# Table of mean nearest-neighbour distance, density of states near the Fermi level and density for crystals of three elements

VASP 6.6.1 calculations with PBE gave the mean nearest-neighbour distance, density of states near the Fermi level and density of the 14 crystals of three elements tabulated below.

```
crystal,structure,mean nearest-neighbour distance (Å),DOS within 0.2 eV of the Fermi level (states/eV per atom),density (g/cm³)
Al2CoPt2,Imm2,2.49,0.65,11.9
CaZnCd,Ima2,2.87,0.57,5.0
ZrWS2,Pmm2,2.53,0.55,8.8
WMoS6,P4mm,2.22,0.25,3.0
MgPt4Sn,F-43m,2.83,0.71,14.1
Ni3PdSi2,P-3m1,2.39,0.55,7.9
Al2CoCu2,Imm2,2.48,0.46,6.2
BaLaBi,I4/mmm,3.56,1.26,6.6
In4Ni3Pt,R3,2.67,0.42,10.2
TiMoGe,R3m,2.59,0.96,6.7
Ni3PtSi4,P4mm,2.33,0.30,8.0
InBBi2,R3m,2.58,0.54,8.1
GePb4C3,Amm2,2.39,0.22,8.6
AlGaO3,cubic perovskite,1.99,0.44,4.8
```

Crystals with a larger mean nearest-neighbour distance mostly have a higher density of states near the Fermi level. The tendency fails for In4Ni3Pt compared with Ni3PdSi2: mean nearest-neighbour distance 2.67 Å against 2.39 Å, yet density of states near the Fermi level 0.42 states/eV per atom against 0.55 states/eV per atom, so its density of states near the Fermi level is lower despite its larger mean nearest-neighbour distance.

BaLaBi has the largest mean nearest-neighbour distance in the table (3.56 Å), AlGaO3 the smallest mean nearest-neighbour distance (1.99 Å). With almost equal mean nearest-neighbour distance, 2.59 Å for TiMoGe and 2.58 Å for InBBi2, the two differ clearly in density of states near the Fermi level: 0.96 states/eV per atom against 0.54 states/eV per atom.

Densities from PBE are usually slightly too low, since its volumes are usually slightly larger than measured.